This table covers 11 crystals of three elements. The columns give volume per atom, formation energy and minimum direct gap, calculated with PBE in GPAW 26.7.0. No calculation is needed for the mean atomic mass. The formula gives it.

```
crystal  structure  volume per atom (Å³)  mean atomic mass (u)  formation energy (eV/atom)  minimum direct gap (eV)
Mg3NF3       Pm-3m                 10.92                    21                     −2.5310                     3.67
AlB2N3        Imm2                  7.37                    15                     −0.9977                     3.26
LiGaSe2       Ibam                 26.31                    59                     −0.8390                     2.47
In3BiO6         R3                 14.04                    65                     −1.4189                     2.31
NaNbO2    P6_3/mmc                 11.13                    37                     −2.2441                     1.61
MgZnTe2       Cmmm                 33.52                    86                     −0.6221                     1.55
Zn3Se2S     P6_3mc                 22.36                    64                     −0.7338                     1.32
KCuCl2      P4/mmm                 24.49                    43                     −0.9220                     0.82
PdPtF8          C2                 13.72                    45                     −1.2128                     0.73
GePb2O6         C2                 13.84                    65                     −1.0042                     0.41
LiSbSe2         Cm                 24.42                    72                     −0.6278                     0.19
```

A larger volume per atom mostly goes with a higher formation energy. Compare In3BiO6 and AlB2N3. For In3BiO6, the volume per atom is 14.04 Å³, for AlB2N3 it is 7.37 Å³. So the volume per atom of In3BiO6 is larger. But the formation energy of In3BiO6, −1.4189 eV/atom, is lower than that of AlB2N3, −0.9977 eV/atom. LiGaSe2 and LiSbSe2 form a further exception. LiGaSe2 has the larger volume per atom (26.31 Å³, with 24.42 Å³ for LiSbSe2). Its formation energy is nevertheless lower (−0.8390 eV/atom, with −0.6278 eV/atom for LiSbSe2). The volume per atom is largest for MgZnTe2 (33.52 Å³) and smallest for AlB2N3 (7.37 Å³). Split the table by whether the crystals contain selenium. The 3 that do have a mean volume per atom of 24.36 Å³. The others have a mean of 16.13 Å³.